**Calculated bulk modulus, Young's modulus and formation energy of crystals that contain silicon**

We calculated the bulk modulus, Young's modulus and formation energy of 17 crystals that contain silicon with PBE, using the unnamed plane-wave code. The values are collected below.

| crystal | structure | bulk modulus (GPa) | Young's modulus (GPa) | formation energy (eV/atom) |
|---|---|---|---|---|
| ZrSiO4 | Cmmm | 231 | 308 | -2.80 |
| CoSi | P2_13 | 219 | 296 | -0.60 |
| HfSiGe2O8 | Pmmm | 209 | 294 | -2.15 |
| Si9Ge3N16 | P1 | 205 | 299 | -0.79 |
| Si3Ge3N8 | P-6 | 200 | 252 | -0.52 |
| Ti2NiRuSi2 | P2_1/m | 181 | 224 | -0.81 |
| LaScSi2O7 | C2 | 132 | 146 | -3.16 |
| TiSiN2O | P2_1 | 107 | 124 | -1.68 |
| Si6Ge2SnC3 | Cm | 101 | 175 | 0.37 |
| ZnSiAs2 | I-42d | 67 | 105 | -0.20 |
| Zn2SiGeAs4 | I-4 | 63 | 99 | -0.18 |
| Si2Sn | P3m1 | 63 | 103 | 0.16 |
| Si2Ge3Sn | I-4m2 | 63 | 108 | 0.07 |
| SiGe11 | P3m1 | 61 | 110 | 0.02 |
| Si5Sn2Pb | Cm | 57 | 86 | 0.24 |
| BaSr3Si8 | R32 | 57 | 82 | -0.37 |
| K2SiPbTe4 | C2/m | 25 | 27 | -0.41 |

The formation energy mostly runs against the bulk modulus. A crystal whose bulk modulus is higher usually has a lower formation energy. Si6Ge2SnC3 and K2SiPbTe4 break the pattern. Si6Ge2SnC3 has the higher bulk modulus, 101 GPa to 25 GPa, but its formation energy is higher, 0.37 eV/atom to -0.41 eV/atom. Si6Ge2SnC3 has the highest formation energy, at 0.37 eV/atom. LaScSi2O7 has the lowest, at -3.16 eV/atom.

A calculated structure is not proof that a crystal can be made. Several of the crystals here are known only from calculations.